### Calculated volume per atom and density of states near the Fermi level of crystals that contain tin

We calculated the volume per atom and density of states near the Fermi level of 10 crystals that contain tin using WC as implemented in Quantum ESPRESSO 7.5, and the results are collected in the following table.

```json
[
  {"crystal": "AuPd2Sn", "structure": "P4/mmm", "volume per atom (Å³)": 16.641, "DOS within 0.2 eV of the Fermi level (states/eV per atom)": 0.671},
  {"crystal": "PtSn", "structure": "NiAs type", "volume per atom (Å³)": 20.244, "DOS within 0.2 eV of the Fermi level (states/eV per atom)": 0.373},
  {"crystal": "SnP", "structure": "rock salt", "volume per atom (Å³)": 21.091, "DOS within 0.2 eV of the Fermi level (states/eV per atom)": 0.311},
  {"crystal": "CuAuSnBi", "structure": "P3m1", "volume per atom (Å³)": 21.805, "DOS within 0.2 eV of the Fermi level (states/eV per atom)": 0.436},
  {"crystal": "Hf2GeSn", "structure": "R3m", "volume per atom (Å³)": 21.890, "DOS within 0.2 eV of the Fermi level (states/eV per atom)": 0.494},
  {"crystal": "SnP", "structure": "I4mm", "volume per atom (Å³)": 21.894, "DOS within 0.2 eV of the Fermi level (states/eV per atom)": 0.253},
  {"crystal": "AuSn", "structure": "NiAs type", "volume per atom (Å³)": 22.608, "DOS within 0.2 eV of the Fermi level (states/eV per atom)": 0.327},
  {"crystal": "PtSn2", "structure": "fluorite", "volume per atom (Å³)": 22.671, "DOS within 0.2 eV of the Fermi level (states/eV per atom)": 0.355},
  {"crystal": "SnTe", "structure": "CsCl type", "volume per atom (Å³)": 27.727, "DOS within 0.2 eV of the Fermi level (states/eV per atom)": 0.700},
  {"crystal": "SnTe2", "structure": "CdI2 type", "volume per atom (Å³)": 30.116, "DOS within 0.2 eV of the Fermi level (states/eV per atom)": 0.533}
]
```

The density of states near the Fermi level ranges from 0.253 states/eV per atom for SnP (I4mm) to 0.700 states/eV per atom for SnTe. Within this table, the volume per atom and the density of states near the Fermi level show no clear relation to each other.